We calculate the change in volume per atom and substitution energy of 10 point defects in crystals that contain zinc with MACE-MPA-0, using MACE 0.3.16, and collect the results in the table below.

| crystal | crystal structure | defect | change in volume (%) | substitution energy (eV) |
|---|---|---|---|---|
| InGaZnO4 | R3m | Ti-doped, cell of 28 atoms | 0.8 | -2.8 |
| ZnHgTeS | R3m | Li-doped, cell of 28 atoms | -1.5 | -1.7 |
| Mg4ZnO5 | R-3m | Al-doped, cell of 40 atoms | 0.1 | -1.3 |
| Zn3Cd3Se2S4 | P3m1 | Al-doped, cell of 36 atoms | -0.9 | -0.5 |
| ZnCu2GeTe4 | I-42m | Ni-doped, cell of 32 atoms | -0.7 | 0.3 |
| ZnGeP2 | I-42d | Ag-doped, cell of 40 atoms | 0.2 | 0.9 |
| ZnAl2O4 | spinel | In-doped, cell of 28 atoms | 1.6 | 1.5 |
| ZnS | wurtzite | P-doped, cell of 36 atoms | 0.4 | 1.6 |
| Zn2Cd3Se2S3 | Cm | Bi-doped, cell of 30 atoms | 2.9 | 2.3 |
| ZnSe | wurtzite | C-doped, cell of 36 atoms | -2.4 | 5.0 |

No consistent trend links the substitution energy to the change in volume per atom among the crystals listed. Of all crystals listed, Bi-doped Zn2Cd3Se2S3 shows the largest change in volume per atom, at 2.9 %, while C-doped ZnSe shows the smallest, at -2.4 %.

The energies given here are for neutral defects, with the pure elements as the source and sink of atoms.